# Crystals that contain iridium: calculated density of states near the Fermi level, mean nearest-neighbour distance, density and formation energy

Listed below are 11 crystals that contain iridium with their density of states near the Fermi level, mean nearest-neighbour distance, density and formation energy, all calculated with PBEsol in VASP.

```
crystal      structure  DOS within 0.2 eV of the Fermi level (states/eV per atom)  mean nearest-neighbour distance (Å)  density (g/cm³)  formation energy (eV/atom)
IrWO4             Cmmm                                                       0.27                               1.9702             11.1                       -1.45
PtIrSiGe        P2_1/m                                                       0.15                               2.4247             13.3                       -0.63
LiTiIr2        Heusler                                                       0.54                               2.5824             13.8                       -0.62
Co2Ir2Si3Ge         Pm                                                       0.37                               2.3222             10.7                       -0.60
Co3IrSi3Ge          Pm                                                       0.46                               2.2998              8.9                       -0.55
NbIr6W           P-6m2                                                       0.45                               2.7126             20.5                       -0.51
TaIr2Mo         P4/mmm                                                       0.69                               2.7433             18.2                       -0.45
TiIrSi4           Amm2                                                       0.50                               2.5331              7.2                       -0.38
PtIr3             Pmmn                                                       1.05                               2.6901             22.4                        0.05
CoIr2Ru3          C2/m                                                       1.04                               2.5971             15.8                        0.05
Cr6PdIr          P-6m2                                                       1.39                               2.4721             10.5                        0.15
```

Sorting by mean nearest-neighbour distance shows a tendency: the larger the mean nearest-neighbour distance, the higher the density, with some departures. Consider TiIrSi4 and IrWO4. Although the mean nearest-neighbour distance of TiIrSi4 is larger (2.5331 Å against 1.9702 Å), its density is lower: 7.2 g/cm³ against 11.1 g/cm³.

The comparison of TaIr2Mo with PtIr3 runs against the tendency too: mean nearest-neighbour distance is 2.7433 Å for TaIr2Mo and 2.6901 Å for PtIr3, so TaIr2Mo has the larger mean nearest-neighbour distance, but density is 18.2 g/cm³ for TaIr2Mo and 22.4 g/cm³ for PtIr3, which makes it lower for TaIr2Mo. TaIr2Mo has the largest mean nearest-neighbour distance in the table, at 2.7433 Å, and IrWO4 the smallest, at 1.9702 Å. Whether every one of these crystals can be made is not shown by calculations like these, and some exist only on paper.